For 9 crystals of space group P-1, the density and volume per atom were calculated with PBEsol, using the unnamed code, and the results are collected in the following table. It should be kept in mind that the mean atomic mass is determined by the formula, not by the calculations.

```
crystal  density (g/cm³)  mean atomic mass (u)  volume per atom (Å³)
Rb                  1.51                 85.47                  93.9
Ru                 12.76                101.07                  13.2
Sb                  6.74                121.76                  30.0
Al2Ru               6.26                 51.68                  13.7
Se                  4.32                 78.97                  30.4
In2Se3              5.98                 93.31                  25.9
Hf                 13.76                178.49                  21.5
Al                  2.70                 26.98                  16.6
Tl                 11.80                204.38                  28.8
```

In general, the density increases with the mean atomic mass, although the correspondence is not strict. One departure concerns Rb and Al2Ru. With a mean atomic mass of 85.47 u, Rb exceeds Al2Ru (51.68 u), while its density, at 1.51 g/cm³, is lower than that of Al2Ru, at 6.26 g/cm³. The lower density of Rb relative to Al2Ru, despite its heavier atoms, follows from its volume per atom of 93.9 Å³, compared with 13.7 Å³. Density being mean atomic mass over volume per atom, no further explanation is required. The density is highest for Hf, at 13.76 g/cm³, and lowest for Rb, at 1.51 g/cm³.